Computed effective electron mass and band gap for crystals of three elements

The effective electron mass and band gap of the 9 crystals of three elements in the following table are calculated values, obtained with LDA as implemented in SIESTA. Each structure entered these calculations after a prior relaxation with r2SCAN. The column of mean atomic masses is taken from the formulas and does not come from the calculations.

```
crystal          structure  mean atomic mass (u)  electron mass (mₑ)  band gap (eV)
Ge3Sn3N8               P-6                    49                0.16          0.772
Sc3GaN4               C2/m                    33                0.32          0.456
NbAlO4              Cmc2_1                    31                2.40          3.013
Zn2HgS3               P3m1                    71                0.09          0.390
PbZrO3    cubic perovskite                    69                0.27          2.238
MnCO3                 R-3c                    23                1.60          1.993
Zn5HgTe6              P3m1                   108                0.05          0.429
Cs3ZnBr5            I4/mcm                    96                0.35          3.533
Ga3AlN4                 Cm                    37                0.21          2.496
```

In general, a larger band gap goes along with a larger effective electron mass in this set. The tendency does not hold for every pair. Ga3AlN4 has the larger band gap (2.496 eV against 0.456 eV for Sc3GaN4), yet its effective electron mass of 0.21 mₑ is smaller than that of Sc3GaN4, at 0.32 mₑ.

Taken separately, the 3 crystals that contain oxygen average 1.42 mₑ in effective electron mass, and the rest average 0.20 mₑ. Among the entries, NbAlO4 has the largest effective electron mass at 2.40 mₑ, while Zn5HgTe6 has the smallest, at 0.05 mₑ.